Transverse speed of sound and elastic constant C11 of crystals of space group P-3m1

This brief covers 12 crystals of space group P-3m1. For each, it gives transverse speed of sound and elastic constant C11. The values come from r2SCAN calculations run in the unnamed code.

```
crystal    transverse speed of sound (km/s)  C11 (GPa)
BaCd2Sb2                               1.79       78.2
Pb3Te2S                                1.85       80.5
MgCdSe2                                2.03      104.6
BaCd2As2                               2.20       96.8
CsScMo2O8                              2.36       86.1
BaCd2P2                                2.52      108.2
Y2O3                                   3.06      261.6
ScGaCu2O4                              3.17      227.3
ScGa2InO6                              3.87      307.9
Zr2BC                                  4.21      310.3
YAl2N3                                 5.07      403.1
ZrTiC2                                 5.43      468.1
```

The trend is positive. A higher transverse speed of sound usually comes with a higher elastic constant C11. CsScMo2O8 and MgCdSe2 form an exception. CsScMo2O8 has a higher transverse speed of sound (2.36 km/s against 2.03 km/s). Its elastic constant C11 is lower all the same (86.1 GPa against 104.6 GPa). Take BaCd2P2 108.2 GPa, BaCd2As2 96.8 GPa, BaCd2Sb2 78.2 GPa. Only one element differs, each a row further down the same group. The elastic constant C11 drops at every step. Whether each crystal can be made is not shown here. Some are purely hypothetical.